### The mean nearest-neighbour distance and shear modulus of crystals of space group P3m1 that contain arsenic

The table collects calculated mean nearest-neighbour distance and shear modulus for 12 crystals of space group P3m1 that contain arsenic. The method was r2SCAN, and the unnamed program. These calculations cannot tell us whether every crystal listed can be made in practice, and several exist only on paper.

| crystal | mean nearest-neighbour distance (Å) | shear modulus (GPa) |
|---|---|---|
| TaWMoAs3 | 2.5629 | 113.1 |
| AlB2SbAs2 | 2.2117 | 72.1 |
| AlB2Sb2As | 2.2414 | 67.3 |
| Al2GaAs2P | 2.4132 | 48.1 |
| AlGa5SbAs5 | 2.4739 | 43.6 |
| Al2InAs2P | 2.4394 | 40.6 |
| AlGa2Sb2As | 2.5557 | 37.7 |
| Al2SbAs | 2.5217 | 36.6 |
| In3AsP2 | 2.5709 | 32.4 |
| Al2BiAs | 2.5436 | 31.5 |
| In2AsP | 2.5873 | 31.5 |
| Sc3GaAs4 | 2.6027 | 13.6 |

The mean nearest-neighbour distance ranges from 2.2117 Å for AlB2SbAs2 to 2.6027 Å for Sc3GaAs4. On the whole, the mean nearest-neighbour distance is smaller where the shear modulus is higher, though the tendency is not without exceptions. An exception is TaWMoAs3: its shear modulus is higher than that of Al2InAs2P (113.1 GPa against 40.6 GPa), yet its mean nearest-neighbour distance is larger (2.5629 Å against 2.4394 Å).